# Volume per atom and density of crystals that contain manganese

13 crystals that contain manganese listed. Their volume per atom and density were calculated with SevenNet-l3i5, run in SevenNet. Mean atomic mass was taken from the chemical formula. No calculation involved.

| crystal | volume per atom (Å³) | mean atomic mass (u) | density (g/cm³) |
|---|---|---|---|
| MnZnTe2 (P312) | 24.2 | 93.9 | 6.45 |
| MnFe2Ni6Pt3 (Pmm2) | 12.4 | 92.0 | 12.31 |
| MnIn2Ni4Re (P4/mmm) | 14.0 | 88.2 | 10.43 |
| Ti2MnCdO6 (R3) | 11.7 | 35.9 | 5.09 |
| Mn2ZnPt (P4/mmm) | 14.4 | 92.6 | 10.65 |
| Mn4C (Pm-3m) | 10.7 | 46.4 | 7.21 |
| LiMg14MnO16 (P4/mmm) | 9.6 | 20.6 | 3.55 |
| TiVMnCo (P4mm) | 12.5 | 53.2 | 7.06 |
| LiMnPO4 (P-42c) | 13.2 | 22.4 | 2.81 |
| MnFeTe2 (P-3m1) | 21.0 | 91.5 | 7.22 |
| MnFe2Pd (P3m1) | 11.8 | 68.3 | 9.59 |
| MnSnO3 (R-3) | 12.6 | 44.3 | 5.86 |
| YMn6Sn6 (P6/mmm) | 17.9 | 87.0 | 8.08 |

Where the volume per atom is larger, the mean atomic mass is mostly higher as well. LiMnPO4 is an exception with respect to MnFe2Pd. Its volume per atom is larger (13.2 Å³ against 11.8 Å³), but its mean atomic mass is lower (22.4 u against 68.3 u). Close in volume per atom, not in mean atomic mass. MnFe2Ni6Pt3: 12.4 Å³ and 92.0 u. TiVMnCo: 12.5 Å³ and 53.2 u. For volume per atom, MnZnTe2 is at the top with 24.2 Å³ and LiMg14MnO16 at the bottom with 9.6 Å³.